Table contents: Fermi velocity and density of states near the Fermi level of 13 crystals of two elements, from r2SCAN calculations performed with GPAW. Input structures were relaxed with rev-vdW-DF2 in a separate step. The mean atomic mass is not a calculated quantity. It follows directly from the chemical formula.

<table>
<tr><th>crystal</th><th>structure</th><th>mean Fermi velocity (×10⁵ m/s)</th><th>mean atomic mass (u)</th><th>DOS within 0.2 eV of the Fermi level (states/eV per atom)</th></tr>
<tr><td>PtTe</td><td>R-3m</td><td>8.1</td><td>161.34</td><td>0.461</td></tr>
<tr><td>WP2</td><td>I4/mmm</td><td>7.0</td><td>81.93</td><td>0.545</td></tr>
<tr><td>CoTe2</td><td>CdI2 type</td><td>6.2</td><td>104.71</td><td>0.452</td></tr>
<tr><td>NiTe2</td><td>CdI2 type</td><td>5.9</td><td>104.63</td><td>0.512</td></tr>
<tr><td>CdTe</td><td>rock salt</td><td>5.2</td><td>120.00</td><td>0.335</td></tr>
<tr><td>ReTe2</td><td>CdI2 type</td><td>4.8</td><td>147.14</td><td>0.584</td></tr>
<tr><td>WGe2</td><td>I4/mmm</td><td>4.7</td><td>109.70</td><td>0.226</td></tr>
<tr><td>CuO</td><td>rock salt</td><td>4.6</td><td>39.77</td><td>0.734</td></tr>
<tr><td>GaTe</td><td>zinc blende</td><td>4.3</td><td>98.66</td><td>0.846</td></tr>
<tr><td>TaC</td><td>R3m</td><td>3.2</td><td>96.48</td><td>0.324</td></tr>
<tr><td>GeSe2</td><td>CdI2 type</td><td>3.0</td><td>76.86</td><td>0.179</td></tr>
<tr><td>CuO</td><td>wurtzite</td><td>2.3</td><td>39.77</td><td>1.121</td></tr>
<tr><td>FeCl2</td><td>R-3m</td><td>1.6</td><td>42.25</td><td>0.712</td></tr>
</table>

In most cases the mean atomic mass is higher where the Fermi velocity is higher. WP2 deviates from this trend: its Fermi velocity (7.0 ×10⁵ m/s) exceeds that of WGe2 (4.7 ×10⁵ m/s), yet its mean atomic mass (81.93 u) is lower than that of WGe2 (109.70 u). CoTe2 and ReTe2 also depart from the trend. CoTe2 has the higher Fermi velocity (6.2 ×10⁵ m/s against 4.8 ×10⁵ m/s), but its mean atomic mass is lower than that of ReTe2 (104.71 u against 147.14 u). PtTe has the highest Fermi velocity in the table (8.1 ×10⁵ m/s), and FeCl2 has the lowest Fermi velocity (1.6 ×10⁵ m/s). Mean Fermi velocity: 5.8 ×10⁵ m/s for the 6 crystals that contain tellurium, 3.8 ×10⁵ m/s for the rest.